# Table of minimum direct gaps for crystals of three elements

Listed here are 8 crystals of three elements with their minimum direct gaps. The values were calculated with PBE+D3, using CP2K. Before these calculations, the structures were relaxed with PBE. The column of mean atomic mass is fixed by the formula of each crystal and is not a computed result.

```json
[
  {"crystal": "Al4B3P7", "structure": "Cm", "mean atomic mass (u)": 25.5, "minimum direct gap (eV)": 0.9},
  {"crystal": "Zn4CdSe5", "structure": "I-4m2", "mean atomic mass (u)": 76.9, "minimum direct gap (eV)": 0.9},
  {"crystal": "CsAu2Br3", "structure": "Cmcm", "mean atomic mass (u)": 127.8, "minimum direct gap (eV)": 1.4},
  {"crystal": "AgPS3", "structure": "C2/m", "mean atomic mass (u)": 47.0, "minimum direct gap (eV)": 1.7},
  {"crystal": "Al2CdTe4", "structure": "I-4", "mean atomic mass (u)": 96.7, "minimum direct gap (eV)": 1.8},
  {"crystal": "Ge2SiN4", "structure": "I-42d", "mean atomic mass (u)": 32.8, "minimum direct gap (eV)": 2.5},
  {"crystal": "Na4I3Cl", "structure": "Pm-3m", "mean atomic mass (u)": 63.5, "minimum direct gap (eV)": 3.8},
  {"crystal": "K4I3Cl", "structure": "Pm-3m", "mean atomic mass (u)": 71.6, "minimum direct gap (eV)": 4.0}
]
```

The values give no sign of a systematic link between the minimum direct gap and the mean atomic mass.